### Table of longitudinal speed of sound and volume per atom for crystals of two elements

For 11 crystals of two elements, I ran WC calculations in GPAW and collected the longitudinal speed of sound and volume per atom in the table below.

```
crystal             longitudinal speed of sound (km/s)  volume per atom (Å³)
HgTe (wurtzite)                                    2.7                34.657
HgTe (zinc blende)                                 2.8                34.615
LiI (rock salt)                                    3.2                25.962
SrTe (rock salt)                                   3.6                36.082
PbS (rock salt)                                    3.7                25.625
BaSe (rock salt)                                   3.7                35.409
BaO (rock salt)                                    4.7                20.990
BeTe (wurtzite)                                    4.7                22.112
MgS (zinc blende)                                  6.3                22.579
ScN (zinc blende)                                  7.8                14.163
BP (wurtzite)                                     11.4                11.575
```

BP sits at the low end with a volume per atom of 11.575 Å³, and SrTe at the high end with 36.082 Å³. There is a tendency for the longitudinal speed of sound to be lower where the volume per atom is larger. An exception to this is BaSe compared with LiI. Its volume per atom is larger (35.409 Å³ against 25.962 Å³), and still its longitudinal speed of sound (3.7 km/s) is higher than that of LiI (3.2 km/s).